For 16 films with (101) faces, we compute the mean nearest-neighbour distance, work function and surface energy with PBEsol, using GPAW, and collect the results in the table below.

| crystal | crystal structure | film | mean nearest-neighbour distance (Å) | work function (eV) | surface energy (J/m²) |
|---|---|---|---|---|---|
| Fe2B(101) | I4/mcm | 8.0 Å | 2.071 | 4.415 | 3.12 |
| Zr2Si(101) | I4/mcm | 6.2 Å | 2.703 | 3.348 | 2.19 |
| YB2C2(101) | P4/mbm | 10.2 Å | 1.708 | 3.524 | 2.12 |
| Hf4NiP(101) | P4/mcc | 6.0 Å | 2.605 | 3.669 | 2.09 |
| MnPt(101) | P4/mmm | 8.9 Å | 2.624 | 4.777 | 1.70 |
| SrCo2Ge2(101) | I4/mmm | 11.2 Å | 2.402 | 4.252 | 1.45 |
| ZrGeSb(101) | P4/nmm | 10.4 Å | 2.785 | 4.605 | 1.36 |
| Al2Cu(101) | I4/mcm | 3.8 Å | 2.469 | 4.541 | 1.35 |
| SrNi2Ge2(101) | I4/mmm | 11.5 Å | 2.447 | 4.406 | 1.18 |
| BaFe2As2(101) | I4/mmm | 7.5 Å | 2.507 | 3.176 | 1.06 |
| KFe2As2(101) | I4/mmm | 3.6 Å | 2.513 | 4.344 | 1.01 |
| CsFe2As2(101) | I4/mmm | 3.6 Å | 2.565 | 4.058 | 0.92 |
| RhPb2(101) | I4/mcm | 8.8 Å | 2.767 | 4.122 | 0.72 |
| CuO(101) | P4_2/mmc | 5.0 Å | 1.848 | 5.660 | 0.65 |
| In(101) | I4/mmm | 13.5 Å | 3.262 | 3.958 | 0.42 |
| Cu2GeSe4(101) | I-42m | 4.8 Å | 2.290 | 5.650 | 0.37 |

The largest mean nearest-neighbour distance we find is that of In(101), 3.262 Å, and the smallest mean nearest-neighbour distance is that of YB2C2(101), 1.708 Å. The mean nearest-neighbour distance does not follow the work function in any clear way here.